### Distance to the site's neighbours and change in volume per atom across a set of point defects in crystals that contain lanthanum

This table collects calculated values for 13 point defects in crystals that contain lanthanum. The properties shown are distance to the site's neighbours and change in volume per atom, and every value comes from PET-OMat-S calculations in UPET.

| crystal | crystal structure | defect | mean distance to neighbours (Å) | change in volume (%) |
|---|---|---|---|---|
| LaSn3 | Cu3Au type | Sb-doped, cell of 32 atoms | 3.4180 | 0.1 |
| LaSbTe | P4/nmm | Bi-doped, cell of 24 atoms | 3.3384 | 0.7 |
| LaAu | Cmcm | Y-doped, cell of 24 atoms | 3.1354 | −1.2 |
| LaMgNi4 | F-43m | Cd-doped, cell of 24 atoms | 3.0035 | 0.6 |
| La2CuAgSi2 | P-6m2 | Pb-doped, cell of 24 atoms | 2.6450 | 1.7 |
| LaPd2Si2 | I4/mmm | 25% Al, +1.5% biaxial strain in the (001) plane | 2.5452 | 1.0 |
| LaNi2P2 | I4/mmm | 5.56% S | 2.4958 | 0.5 |
| LaNbO4 | I4_1/a | 25% Ce | 2.4796 | −1.0 |
| LaNi5 | P6/mmm | Mn-doped, cell of 36 atoms | 2.4710 | 0.6 |
| LaTaO4 | Cmc2_1 | 6.25% N | 2.0356 | 0.5 |
| KLaRuO4 | I4mm | 5% N, +3% biaxial strain in the (001) plane | 1.8726 | 0.1 |
| LaVO4 | I4_1/amd | W-doped, cell of 36 atoms | 1.8130 | 1.4 |
| LaC2 | I4/mmm | N-doped, cell of 24 atoms | 1.2791 | −0.9 |

- Among these crystals, the change in volume per atom is largest for Pb-doped La2CuAgSi2, where it reaches 1.7 %. It is smallest for Y-doped LaAu, at −1.2 %.
- If we compare the distance to the site's neighbours with the change in volume per atom, no clear pattern appears. Knowing one of them here does not tell us much about the other.
- LaNi2P2 with 5.56% S and LaNbO4 with 25% Ce have nearly the same distance to the site's neighbours, 2.4958 Å and 2.4796 Å, but their change in volume per atom differs clearly: 0.5 % against −1.0 %.